### Films that contain germanium and their density of states near the Fermi level, mean nearest-neighbour distance, work function and surface energy

Each row of the table is one of 15 films that contain germanium. The columns give the density of states near the Fermi level, mean nearest-neighbour distance, work function and surface energy. These are results of PBEsol calculations in VASP 6.6.1.

| crystal | crystal structure | film | DOS within 0.2 eV of the Fermi level (states/eV per atom) | mean nearest-neighbour distance (Å) | work function (eV) | surface energy (J/m²) |
|---|---|---|---|---|---|---|
| NiPtSiGe(110) | P4mm | 9.5 Å | 0.25 | 2.35 | 4.903 | 0.774 |
| Si2GeC(11-20) | R3m | 5.3 Å | 0.47 | 2.00 | 5.010 | 1.291 |
| NiPd2IrGe2(001) | P-4m2 | 12.7 Å | 0.48 | 2.47 | 4.763 | 1.410 |
| IrRuGe2(010) | Pmn2_1 | 17.6 Å | 0.49 | 2.48 | 4.802 | 2.420 |
| NiPtGe2(010) | P2_1/m | 7.2 Å | 0.50 | 2.37 | 4.747 | 1.540 |
| Ta3Si5Ge(001) | C2 | 19.8 Å | 0.55 | 2.57 | 4.293 | 2.615 |
| Ta2Si3Ge(010) | Amm2 | 4.6 Å | 0.60 | 2.56 | 4.438 | 2.068 |
| Ni2Pt2SiGe(11-20) | P3m1 | 7.8 Å | 0.60 | 2.34 | 4.976 | 1.797 |
| TiTaSi2Ge2(110) | F222 | 8.5 Å | 0.61 | 2.54 | 4.257 | 2.342 |
| Re2SiGe(001) | P2_1 | 9.7 Å | 0.69 | 2.42 | 4.742 | 2.439 |
| TiNbGe2(010) | Cmmm | 4.7 Å | 0.70 | 2.61 | 3.841 | 1.133 |
| MoSiGe(110) | I4mm | 6.9 Å | 0.71 | 2.56 | 4.284 | 2.159 |
| PdIrGe(100) | P4/nmm | 7.7 Å | 0.71 | 2.47 | 4.951 | 1.611 |
| LaCoCuGe2(100) | I-4m2 | 8.3 Å | 0.74 | 2.45 | 3.713 | 1.386 |
| CoPtSiGe(110) | P4mm | 4.6 Å | 0.83 | 2.32 | 5.046 | 1.050 |

The work function and the mean nearest-neighbour distance tend to move in opposite directions. There may be exceptions. Compare Ta2Si3Ge(010) with LaCoCuGe2(100). Ta2Si3Ge(010) has a work function of 4.438 eV, LaCoCuGe2(100) one of 3.713 eV. Still, Ta2Si3Ge(010) has a larger mean nearest-neighbour distance, with 2.56 Å against 2.45 Å. PdIrGe(100) and NiPtGe2(010) are another exception. PdIrGe(100) has the larger work function, with 4.951 eV against 4.747 eV. Yet its mean nearest-neighbour distance of 2.47 Å is larger than that of NiPtGe2(010), which is 2.37 Å. The largest mean nearest-neighbour distance in the table belongs to TiNbGe2(010), at 2.61 Å. The smallest belongs to Si2GeC(11-20), at 2.00 Å.